**Computed products of resistivity and mean free path across crystals of space group P-3m1**

For 11 crystals of space group P-3m1, the table gives products of resistivity and mean free path. The values come from PBEsol calculations that I run in VASP 6.6.1. I include the mean atomic mass for comparison, but it comes straight from the formula, not from the calculations.

| crystal | resistivity × mean free path (×10⁻¹⁶ Ω m²) | mean atomic mass (u) |
|---|---|---|
| Sc2Al3Ni | 20.976 | 38 |
| YAl2Si2 | 17.154 | 40 |
| Zr2AlRu3 | 16.273 | 85 |
| Hf2AlRu3 | 15.944 | 115 |
| Ti2AlRu3 | 13.939 | 71 |
| Al3Co2Ru | 13.428 | 50 |
| Nb3C2 | 11.428 | 61 |
| LiTiO2 | 11.214 | 22 |
| Ti2VFe3 | 9.743 | 52 |
| InAg | 8.900 | 111 |
| NiMo2 | 5.907 | 84 |

I see no clear relation between the mean atomic mass and the product of resistivity and mean free path in this table.